The table lists shear modulus and elastic constant C12 for 8 crystals that contain silver, all computed with vdW-DF-cx in SIESTA 5.4.2.

| crystal | structure | shear modulus (GPa) | C12 (GPa) |
|---|---|---|---|
| Ni2AgSn | Heusler | 36 | 144 |
| Zn2AgAu | Heusler | 40 | 143 |
| Cd2AgAu | Heusler | 27 | 108 |
| ZnAg2SnS4 | I-42m | 16 | 55 |
| Li2AgAu | Heusler | 23 | 52 |
| Li2InAg | F-43m | 22 | 46 |
| GaAgTe2 | P-4m2 | 17 | 39 |
| AgGaS2 | P-4m2 | 17 | 38 |

At 144 GPa, the elastic constant C12 of Ni2AgSn is the highest here. The elastic constant C12 of AgGaS2, 38 GPa, is the lowest. Where the elastic constant C12 is higher, the shear modulus is mostly higher as well. ZnAg2SnS4 breaks the pattern relative to Li2InAg, with a higher elastic constant C12 (55 GPa vs 46 GPa) but a lower shear modulus (16 GPa vs 22 GPa).